# Mean nearest-neighbour distance and formation energy of crystals of four elements

The table lists the calculated mean nearest-neighbour distance and formation energy of 13 crystals of four elements, obtained with PBE in VASP 6.6.1. Mean atomic mass is fixed by the formula and needs no calculation.

```
crystal     structure  mean atomic mass (u)  mean nearest-neighbour distance (Å)  formation energy (eV/atom)
La2GaAgAu4       R-3m                   155                               2.8833                     -0.6187
BaTaAl4Au4       P4mm                   121                               2.6652                     -0.2668
CdHgAsCl         P3m1                   106                               2.6369                     -0.2728
ZrHf2TiN4        P2/m                    69                               2.2343                     -1.7303
MgZn3Pb2S6     P4/mmm                    69                               2.5318                     -0.5106
CaAl2SiPb        P3m1                    66                               2.6988                     -0.1372
BaCa2AsP         P4mm                    65                               2.8769                     -1.0336
BaCaMg2Zn2       Amm2                    59                               3.0795                     -0.1282
ZrTi3Al3Ga         Pm                    48                               2.8163                     -0.4148
KLaRu2O6       P4/mmm                    48                               2.1179                     -1.7236
Zr2HfSiO8        Amm2                    43                               1.9227                     -3.0554
Al5GaAs2P4         Pm                    40                               2.3976                     -0.5450
LiNiP3O9           R3                    22                               1.5933                     -1.9880
```

The largest mean nearest-neighbour distance, 3.0795 Å, belongs to BaCaMg2Zn2, the smallest, 1.5933 Å, to LiNiP3O9. The formation energy broadly follows the mean nearest-neighbour distance: crystals whose mean nearest-neighbour distance is larger mostly have a higher formation energy. Although the mean nearest-neighbour distance of La2GaAgAu4 is larger than that of BaTaAl4Au4 (2.8833 Å against 2.6652 Å), its formation energy is lower (-0.6187 eV/atom against -0.2668 eV/atom).